### Computed formation energy, mean nearest-neighbour distance and band gap of crystals of space group P-43m

The table summarizes the formation energy, mean nearest-neighbour distance and band gap computed for 7 crystals of space group P-43m, using the LDA method as implemented in VASP 6.6.1. The mean atomic mass is not a calculated result but follows directly from the chemical formula.

| crystal | formation energy (eV/atom) | mean atomic mass (u) | mean nearest-neighbour distance (Å) | band gap (eV) |
|---|---|---|---|---|
| Zn3As2P4 | 0.12 | 52.21 | 2.43 | 0.00 |
| Mg3As2P4 | -0.11 | 38.52 | 2.49 | 0.00 |
| Mg3Cd3As4 | -0.19 | 70.98 | 2.66 | 0.00 |
| Hg4Se3S | -0.20 | 133.92 | 2.58 | 0.00 |
| Al4Sb3N | -0.21 | 60.90 | 2.23 | 0.00 |
| Al3BN4 | -1.47 | 18.47 | 1.72 | 3.28 |
| TiAl3N4 | -1.55 | 23.11 | 1.90 | 0.00 |

As a general tendency, crystals whose mean atomic mass is higher also have a larger mean nearest-neighbour distance. An exception is provided by Al4Sb3N and Mg3As2P4: Al4Sb3N has the higher mean atomic mass (60.90 u against 38.52 u), yet its mean nearest-neighbour distance is smaller (2.23 Å against 2.49 Å). The upper end of the mean nearest-neighbour distance range is occupied by Mg3Cd3As4 (2.66 Å) and the lower end by Al3BN4 (1.72 Å).